Crystals that contain niobium: mean nearest-neighbour distance, formation energy and density

This table holds calculated values of the mean nearest-neighbour distance, formation energy and density for 9 crystals that contain niobium, obtained with r2SCAN in VASP.

```
crystal	mean nearest-neighbour distance (Å)	formation energy (eV/atom)	density (g/cm³)
Ti5NbN6 (P-3m1)	2.12	-1.84	5.922
HfNb3O8 (Pmmm)	2.03	-3.03	6.752
TiNb3Al2Cu6 (P-3m1)	2.63	-0.04	7.440
Nb6AlIn (Pm-3)	2.63	-0.14	8.058
Ta2Nb3P5 (Immm)	2.47	-0.62	8.076
TaNb5C2N4 (C2/m)	2.18	-1.05	9.183
ZrHfNbN3 (I4mm)	2.20	-1.74	9.751
Ta2Nb3N5 (Immm)	2.17	-1.13	10.978
Hf5NbN6 (C2/m)	2.22	-1.88	12.995
```

The formation energy ranges from -3.03 eV/atom for HfNb3O8 to -0.04 eV/atom for TiNb3Al2Cu6. The table shows a general tendency for the mean nearest-neighbour distance to increase along with the formation energy, although not in every case. Compared with Hf5NbN6, Ta2Nb3N5 has a higher formation energy, -1.13 eV/atom against -1.88 eV/atom, but a mean nearest-neighbour distance that is smaller, 2.17 Å against 2.22 Å. The 3 crystals that contain hafnium have a mean formation energy of -2.22 eV/atom, the others a mean of -0.80 eV/atom.